### Calculated maximum shift of a host atom and gap between filled and empty levels of point defects in crystals that contain tungsten

Each row of the table is one of 11 point defects in crystals that contain tungsten. The columns give the maximum shift of a host atom and gap between filled and empty levels. These are results of PBE+D3(BJ) calculations in the unnamed code.

| crystal | crystal structure | defect | max. shift of a host atom (Å) | gap between filled and empty levels (eV) |
|---|---|---|---|---|
| WMoS4 | P-6m2 | W vacancy, cell of 23 atoms | 0.08 | 0.00 |
| W2Mo2Se7S | Cm | Mo vacancy (site 1 of 2), cell of 23 atoms | 0.50 | 0.00 |
| WSe2 | P6_3/mmc | Se interstitial, −1.2% biaxial strain in the (0001) plane, cell of 25 atoms | 0.33 | 0.00 |
| W3MoSe8 | P-6m2 | W vacancy (site 2 of 2), cell of 35 atoms | 0.05 | 0.00 |
| WMoSe3S | Cm | Mo interstitial, cell of 25 atoms | 1.00 | 0.00 |
| WMo3SeS7 | P3m1 | S-on-W antisite, cell of 48 atoms | 0.06 | 0.19 |
| WMo3Se3S5 | Cm | S vacancy (site 2 of 5), cell of 23 atoms | 0.05 | 0.20 |
| WS2 | R3m | S-on-W antisite, cell of 36 atoms | 0.08 | 0.23 |
| WMo3S8 | Pmm2 | S vacancy (site 1 of 4), cell of 23 atoms | 0.04 | 0.27 |
| W3MoS8 | Imm2 | S vacancy (site 1 of 4), cell of 23 atoms | 0.05 | 0.43 |
| WMo3Se8 | P-6m2 | W-on-Mo antisite (site 1 of 2), cell of 48 atoms | 0.00 | 0.76 |

Crystals with a larger gap between filled and empty levels mostly have a smaller maximum shift of a host atom. Compare the S-on-W antisite in WS2 with the W vacancy in W3MoSe8. The S-on-W antisite in WS2 has a gap between filled and empty levels of 0.23 eV, the W vacancy in W3MoSe8 one of 0.00 eV. Still, the S-on-W antisite in WS2 has a larger maximum shift of a host atom, with 0.08 Å against 0.05 Å.